Crystals that contain zinc, minimum direct gaps

Computed with PBEsol (FLEUR): minimum direct gaps for 9 crystals that contain zinc. The structures were relaxed with PBE beforehand. The mean atomic mass is not a computed result, it follows from the formula.

<table>
<tr><th>crystal</th><th>mean atomic mass (u)</th><th>minimum direct gap (eV)</th></tr>
<tr><td>Mg3ZnO4 (Cmmm)</td><td>25</td><td>3.1</td></tr>
<tr><td>Mg2ZnO3 (Immm)</td><td>27</td><td>3.2</td></tr>
<tr><td>MgZnF4 (I4_1/amd)</td><td>28</td><td>4.2</td></tr>
<tr><td>Ca4ZnO5 (I4/mmm)</td><td>31</td><td>2.6</td></tr>
<tr><td>MgZn5O6 (P31m)</td><td>37</td><td>1.1</td></tr>
<tr><td>MgZnS2 (R-3m)</td><td>38</td><td>1.4</td></tr>
<tr><td>Zn2GePbO6 (R3)</td><td>51</td><td>0.2</td></tr>
<tr><td>ZnCdSe2 (P-4m2)</td><td>84</td><td>0.6</td></tr>
<tr><td>ZnCdTe2 (P-4m2)</td><td>108</td><td>0.7</td></tr>
</table>

The minimum direct gap and the mean atomic mass tend to move in opposite directions: larger minimum direct gap, lower mean atomic mass. MgZnF4 breaks the pattern relative to Mg3ZnO4, with a larger minimum direct gap (4.2 eV vs 3.1 eV) but a higher mean atomic mass (28 u vs 25 u). MgZnF4 tops the table in minimum direct gap with 4.2 eV, while Zn2GePbO6 sits at the bottom with 0.2 eV.